### Calculated surface energy, ionisation energy, electron affinity and minimum direct gap for films that contain oxygen

The numbers below are calculated, not measured. They give surface energy, ionisation energy, electron affinity and minimum direct gap for 9 films that contain oxygen, from PBEsol runs in Quantum ESPRESSO 7.5.

```
crystal	crystal structure	film	surface energy (J/m²)	ionisation energy (eV)	electron affinity (eV)	minimum direct gap (eV)
ZrGeO4(100)	Cmmm	9.8 Å	1.0	7.574	6.923	0.705
BaZnO2(10-10)	P3_121	6.8 Å	0.9	4.236	2.246	2.070
Ba2LaSbO6(010)	C2/m	12.1 Å	1.2	4.936	2.726	2.212
Ba2CaMoO6(110)	Fm-3m	11.8 Å	0.9	4.977	2.901	2.234
Li2SnO3(100)	Cmc2_1	15.1 Å	0.6	6.203	3.964	2.240
Li2TaSbO6(11-20)	R-3	10.3 Å	1.4	7.161	4.822	2.340
TiSnO4(100)	I-4m2	5.8 Å	0.8	6.439	4.254	2.353
LaYO3(010)	P2_1/m	7.5 Å	1.2	4.296	1.321	3.213
Sc2Si2O7(110)	C2/m	5.1 Å	1.1	6.998	3.273	3.759
```

Crystals with a higher ionisation energy mostly have a larger electron affinity as well. It's a tendency, not a rule. Compare LaYO3(010) with BaZnO2(10-10). LaYO3(010) has a higher ionisation energy (4.296 eV against 4.236 eV). Its electron affinity, though, is smaller: 1.321 eV against 2.246 eV. ZrGeO4(100) has the largest electron affinity, at 6.923 eV. LaYO3(010) has the smallest, at 1.321 eV. I split the table. The 3 crystals that contain barium average 2.624 eV in electron affinity. The remaining ones average 4.093 eV.